In the table below, 13 crystals that contain nitrogen are listed together with their formation energies, which were calculated with PBEsol using VASP. The mean atomic mass in the table is not a result of the calculations but follows from the formula.

| crystal | structure | mean atomic mass (u) | formation energy (eV/atom) |
|---|---|---|---|
| Zr6CN5 | Cmmm | 52.45 | -1.82 |
| HfTi4NbN6 | P3m1 | 45.58 | -1.82 |
| Cr3InN | Pm-3m | 56.96 | -0.17 |
| Zr3HfN4 | P-6m2 | 63.52 | -1.93 |
| Sc2Nb2CN3 | R-3m | 41.22 | -1.29 |
| Y2AlIn3N6 | Cm | 52.77 | -0.69 |
| Al2B3N5 | Imm2 | 15.64 | -1.17 |
| ScAlInN3 | P4mm | 38.13 | -0.94 |
| Sc3AlGa2N6 | Cm | 32.11 | -1.27 |
| HfGe2N4 | Pm | 54.25 | -0.60 |
| Ga3In2AsN6 | P3m1 | 49.81 | -0.08 |
| Cs2Rb2NCl | Pm | 81.04 | -0.31 |
| HfTi2N3 | R32 | 52.71 | -1.59 |

- Ga3In2AsN6 is found to have the highest formation energy in the table (-0.08 eV/atom), while Zr3HfN4 has the lowest (-1.93 eV/atom).
- In this set of crystals, the formation energy shows no clear dependence on the mean atomic mass.
- Averaged over the 4 crystals that contain indium, the formation energy is -0.47 eV/atom, and averaged over the others, -1.31 eV/atom.
- Y2AlIn3N6 and HfTi2N3 have nearly the same mean atomic mass (52.77 u and 52.71 u), but clearly different values of the formation energy (-0.69 eV/atom and -1.59 eV/atom).

It cannot be concluded from these calculations that all of the crystals listed can be made, since some exist only on paper.